Calculations with WC in Quantum ESPRESSO provide the distance to the site's neighbours and change in volume per atom of the 6 point defects in crystals that contain gallium shown in the table below.

```
crystal   crystal structure  defect  mean distance to neighbours (Å)  change in volume (%)
GaSb            zinc blende  25% Sn                             2.86                   8.0
Ga5GeSn2               P3m1  20% As                             2.83                   0.4
Al5GaAs6               P3m1  20% Si                             2.41                  −0.4
GaAs            zinc blende  25% Si                             2.40                  −0.6
MgAlGaO4                R3m   25% N                             2.04                   3.4
GaInO3             P6_3/mmc  25% Ge                             1.95                   1.7
```

GaSb with 25% Sn stands at the upper end of the range, with a distance to the site's neighbours of 2.86 Å, and GaInO3 with 25% Ge at the lower end, with 1.95 Å. The table offers no clear connection between the change in volume per atom of a crystal and its distance to the site's neighbours.